Crystals of four elements, calculated maximum atomic spin moment, density and volume per atom

VASP calculations with r2SCAN provided the maximum atomic spin moment, density and volume per atom of the 6 crystals of four elements in the table. The column of mean atomic mass depends only on the formula of each crystal, not on the calculations.

| crystal | structure | max. spin moment of an atom (μB) | mean atomic mass (u) | density (g/cm³) | volume per atom (Å³) |
|---|---|---|---|---|---|
| HfTi4CrN6 | P3m1 | 2.610 | 42.17 | 7.159 | 9.8 |
| Sr2MnMoO6 | Fm-3m | 4.079 | 42.21 | 5.577 | 12.6 |
| TiAl3Co3W | R-3m | 1.624 | 61.18 | 7.555 | 13.4 |
| TiCoCu2Se4 | I-42m | 2.352 | 68.72 | 5.278 | 21.6 |
| CoWPb2O6 | Fm-3m | 2.714 | 75.32 | 9.918 | 12.6 |
| CaSc2FeO6 | R-3 | 1.875 | 28.18 | 3.979 | 11.8 |

Of the crystals listed, TiCoCu2Se4 has the largest volume per atom (21.6 Å³) and HfTi4CrN6 the smallest (9.8 Å³). The table shows a tendency for the mean atomic mass to rise with the volume per atom.

Although TiAl3Co3W has a larger volume per atom than CoWPb2O6 (13.4 Å³ and 12.6 Å³), its mean atomic mass of 61.18 u is lower than the 75.32 u of CoWPb2O6. For the 3 crystals that contain cobalt, the volume per atom averages 15.9 Å³. The remaining crystals average 11.4 Å³.